# Maximum shift of a host atom and maximum gap near the Fermi level for a set of point defects in crystals that contain tellurium

Listed below are 9 point defects in crystals that contain tellurium with their maximum shift of a host atom and maximum gap near the Fermi level. These are calculated values, obtained with PBE+D3 in CP2K.

| crystal | crystal structure | defect | max. shift of a host atom (Å) | max. gap near the Fermi level (eV) |
|---|---|---|---|---|
| BiSbTe3 | – | Sb vacancy, sheet, cell of 19 atoms | 0.875 | 0.9 |
| Hg2TeSe | R3m | Te vacancy, cell of 27 atoms | 0.874 | 0.3 |
| CdTe | wurtzite | H interstitial, cell of 37 atoms | 0.570 | 0.6 |
| Cd2TeSe | P-4m2 | Cd vacancy, cell of 31 atoms | 0.400 | 0.6 |
| Bi3SbTe6 | – | Te vacancy (site 5 of 6), sheet, cell of 19 atoms | 0.191 | 0.4 |
| Sb2Te2S | P1 | Te-on-S antisite (site 1 of 3), cell of 30 atoms | 0.155 | 0.2 |
| Sb2TeSe2 | R3m | Te vacancy, +3% biaxial strain in the (0001) plane, cell of 34 atoms | 0.149 | 0.2 |
| Sb2Te3 | R-3m | Te vacancy (3-fold site), +2% biaxial strain in the (0001) plane, cell of 34 atoms | 0.094 | 0.2 |
| InSb3Te6 | – | Te-on-Sb antisite (site 1 of 3), sheet, cell of 20 atoms | 0.093 | 0.3 |

- The largest maximum shift of a host atom belongs to the Sb vacancy in BiSbTe3 (0.875 Å), and the smallest maximum shift of a host atom to the Te-on-Sb antisite in InSb3Te6 (0.093 Å).
- There is a general tendency for the maximum shift of a host atom to be larger where the maximum gap near the Fermi level is larger.
- This does not hold for the Te-on-Sb antisite in InSb3Te6 and the Te-on-S antisite in Sb2Te2S. The maximum gap near the Fermi level of the Te-on-Sb antisite in InSb3Te6 is larger, at 0.3 eV against 0.2 eV, but its maximum shift of a host atom is smaller, at 0.093 Å against 0.155 Å.
- The 6 crystals that contain antimony have a mean maximum shift of a host atom of 0.260 Å, the others one of 0.615 Å.